For 9 crystals that contain oxygen, GPAW calculations at the r2SCAN+D3(BJ) level give the volume per atom and band gap shown below.

| crystal | structure | volume per atom (Å³) | band gap (eV) |
|---|---|---|---|
| ZnAl2GeO6 | P-6m2 | 10.285 | 0.000 |
| Ge2CO2 | I-4m2 | 11.756 | 1.985 |
| CaPbO2 | P-6m2 | 15.485 | 1.776 |
| ZnBeO2 | P3m1 | 9.184 | 2.836 |
| HgO | Pnma | 16.129 | 1.433 |
| HgO | rock salt | 14.311 | 0.000 |
| SnO | Pmn2_1 | 19.364 | 1.663 |
| SrCaO2 | P-6m2 | 15.221 | 3.618 |
| BaO | rock salt | 21.396 | 2.349 |

No clear link between volume per atom and band gap appears here. For CaPbO2 and SrCaO2, volume per atom is nearly equal (15.485 Å³ against 15.221 Å³), while band gap differs clearly (1.776 eV against 3.618 eV).